This table holds transverse speed of sound, Young's modulus and formation energy for 11 crystals of space group P1. The values come from MACE-MPA-0 calculations in MACE 0.3.16.

<table>
<tr><th>crystal</th><th>transverse speed of sound (km/s)</th><th>Young's modulus (GPa)</th><th>formation energy (eV/atom)</th></tr>
<tr><td>ZnCd3Si2Ge2O12</td><td>3.94</td><td>264.24</td><td>-1.7561</td></tr>
<tr><td>Co2NiCu3Ir2</td><td>2.50</td><td>208.44</td><td>0.1191</td></tr>
<tr><td>Ru2Os2GeSn3</td><td>2.46</td><td>196.46</td><td>0.0822</td></tr>
<tr><td>CoCu2Ag2Rh3</td><td>2.24</td><td>138.35</td><td>0.1936</td></tr>
<tr><td>Na8TeSeO10</td><td>3.10</td><td>84.82</td><td>-1.5446</td></tr>
<tr><td>ZrHfV2S8</td><td>2.54</td><td>83.18</td><td>-0.9912</td></tr>
<tr><td>Ga2In4As3P3</td><td>2.38</td><td>72.32</td><td>-0.2773</td></tr>
<tr><td>Zn4AsPH2O10</td><td>2.58</td><td>70.52</td><td>-1.6916</td></tr>
<tr><td>HfTi2Si3O12</td><td>2.54</td><td>45.64</td><td>-3.1041</td></tr>
<tr><td>Cs4NaLi3Si2O8</td><td>1.97</td><td>40.59</td><td>-2.2332</td></tr>
<tr><td>TiSiGeSnO8</td><td>2.16</td><td>31.86</td><td>-2.3552</td></tr>
</table>

The highest formation energy belongs to CoCu2Ag2Rh3, the lowest to HfTi2Si3O12. The formation energy tends to be higher where the Young's modulus is higher. ZnCd3Si2Ge2O12 runs against this: its Young's modulus is higher than that of Ga2In4As3P3 (264.24 GPa against 72.32 GPa), but its formation energy is lower (-1.7561 eV/atom against -0.2773 eV/atom). Averaged over the 6 crystals that contain oxygen, the formation energy is -2.1141 eV/atom. The remaining crystals average -0.1747 eV/atom.